### Calculated formation energy, density and mean nearest-neighbour distance of crystals of space group R-3m

The table below lists the formation energy, density and mean nearest-neighbour distance of 11 crystals of space group R-3m, as calculated with PET-OMAD-S in UPET 0.3.1. No calculation is needed for the mean atomic mass, which is determined by the formula of each crystal.

```
crystal     formation energy (eV/atom)  density (g/cm³)  mean nearest-neighbour distance (Å)  mean atomic mass (u)
CdIr4                             0.12           19.774                                2.702                176.26
Mg2SeS                           −1.37            3.532                                2.640                 39.91
Mg2Al3InS8                       −1.13            3.041                                2.437                 35.78
LiInSe2                          −0.81            5.511                                2.757                 69.93
Bi3Sb2Te5                        −0.07            8.062                                3.148                150.85
In4BSb4As                         0.22            7.165                                2.805                103.21
Al4CuIr                          −0.40            6.193                                2.507                 60.62
HfNb3N4                          −1.37            9.965                                2.195                 64.15
AlCu                             −0.14            5.672                                2.577                 45.26
BaCu4As2                         −0.34            7.382                                2.557                 77.34
ZrCdH6                           −0.04            5.914                                1.968                 26.21
```

A tendency can be seen in the table: where the mean nearest-neighbour distance is larger, the mean atomic mass is usually higher too. The trend does not hold for Mg2SeS and HfNb3N4: although Mg2SeS has the larger mean nearest-neighbour distance of the two (2.640 Å against 2.195 Å), its mean atomic mass of 39.91 u is lower than the 64.15 u of HfNb3N4. Of the crystals listed, Bi3Sb2Te5 has the largest mean nearest-neighbour distance (3.148 Å), while ZrCdH6 has the smallest mean nearest-neighbour distance (1.968 Å).